### Density and lattice parameter a: values for crystals of space group P3_121

Listed here are 8 crystals of space group P3_121 with their density and lattice parameter a. The values were calculated with SevenNet-l3i5+D3(BJ), using SevenNet. The mean atomic mass is not a calculated result but follows directly from the formula.

| crystal | density (g/cm³) | mean atomic mass (u) | a (Å) |
|---|---|---|---|
| CO2 | 3.241 | 14.67 | 4.118 |
| BeF2 | 2.376 | 15.67 | 4.698 |
| SiO2 | 2.636 | 20.03 | 4.918 |
| AlAsO4 | 3.353 | 27.65 | 5.015 |
| GeO2 | 4.208 | 34.88 | 5.004 |
| SnO2 | 5.144 | 50.24 | 5.203 |
| Se | 5.177 | 78.97 | 4.153 |
| Te | 6.573 | 127.60 | 4.326 |

No consistent connection between the lattice parameter a and the mean atomic mass can be seen among these crystals. Although the lattice parameter a of CO2 (4.118 Å) is close to that of Se (4.153 Å), the mean atomic mass is 14.67 u for the one and 78.97 u for the other.